## Table of lattice parameter a and density for crystals of space group Imma that contain oxygen

The table below lists the lattice parameter a and density of 9 crystals of space group Imma that contain oxygen, which I calculated with PET-MAD-S 1.6 in UPET 0.3.1. I derived the mean atomic mass from each formula. It is not an output of the calculations.

| crystal | a (Å) | density (g/cm³) | mean atomic mass (u) |
|---|---|---|---|
| Mg2TiO4 | 5.9348 | 3.55 | 23 |
| Mg2ZrO4 | 6.0587 | 4.09 | 29 |
| Mg2SnO4 | 6.0465 | 4.76 | 33 |
| CoSbO4 | 5.6363 | 5.64 | 41 |
| Mg2HfO4 | 6.0435 | 5.90 | 42 |
| LaAlO3 | 5.3431 | 6.58 | 43 |
| Mg2PtO4 | 5.9394 | 6.58 | 44 |
| LaGaO3 | 5.4840 | 7.25 | 51 |
| Ba2Ta2O7 | 7.6515 | 7.62 | 68 |

Of all entries, Ba2Ta2O7 shows the highest density (7.62 g/cm³), while Mg2TiO4 shows the lowest density (3.55 g/cm³). Mean atomic mass and density broadly move together. Most crystals with a higher mean atomic mass also have a higher density. In Mg2TiO4 3.55 g/cm³, Mg2ZrO4 4.09 g/cm³, Mg2HfO4 5.90 g/cm³, where a single element is replaced by the next one down its group each time, the density increases throughout. The 5 crystals that contain magnesium have a mean density of 4.98 g/cm³. For the others the mean is 6.77 g/cm³.